**Results for films with (010) faces: surface energy, band gap, electron affinity and ionisation energy**

This table collects 13 films with (010) faces. Their surface energy, band gap, electron affinity and ionisation energy were calculated with GPAW 26.7.0 at the PBEsol level.

| crystal | crystal structure | film | surface energy (J/m²) | band gap (eV) | electron affinity (eV) | ionisation energy (eV) |
|---|---|---|---|---|---|---|
| AlGaIn2As4(010) | Cm | 6.2 Å | 0.670 | 0.3 | 4.77 | 5.068 |
| CsRbSiI5Br(010) | Imm2 | 15.9 Å | 0.087 | 0.3 | 5.29 | 5.592 |
| Al5InP6(010) | Cm | 5.9 Å | 1.032 | 0.5 | 5.20 | 5.651 |
| Ga3SbAs2(010) | Imm2 | 18.6 Å | 0.687 | 0.5 | 4.05 | 4.566 |
| GaAlAs2(010) | Cm | 10.1 Å | 0.755 | 0.7 | 4.47 | 5.158 |
| ZnSb(010) | Pbca | 3.8 Å | 0.412 | 0.9 | 3.72 | 4.649 |
| RbHfAgTe3(010) | P2_1/m | 4.2 Å | 0.269 | 1.4 | 3.81 | 5.234 |
| HfSnS3(010) | Pnma | 7.4 Å | 0.587 | 1.5 | 4.44 | 5.962 |
| Mg2CdO3(010) | Immm | 4.4 Å | 0.773 | 1.8 | 3.33 | 5.097 |
| AlAgSeS(010) | Cc | 8.2 Å | 0.439 | 1.8 | 3.98 | 5.769 |
| GaAgTeSe(010) | Cc | 4.3 Å | 0.278 | 2.0 | 3.76 | 5.747 |
| Na2Zn2S3(010) | P2_1/c | 10.6 Å | 0.435 | 2.3 | 2.66 | 4.991 |
| Li4BrCl3(010) | C2/m | 3.6 Å | 0.261 | 5.0 | 1.84 | 6.798 |

Grouping the rows helps here: the crystals that contain arsenic, 3 in all, have a mean band gap of 0.5 eV, and the others have a mean of 1.8 eV. As a rule of thumb for this set, the larger the band gap, the smaller the electron affinity, with some exceptions. The trend does not hold for AlAgSeS(010) and ZnSb(010). AlAgSeS(010) has a larger band gap than ZnSb(010) (1.8 eV and 0.9 eV). Its electron affinity of 3.98 eV is still larger than the 3.72 eV of ZnSb(010).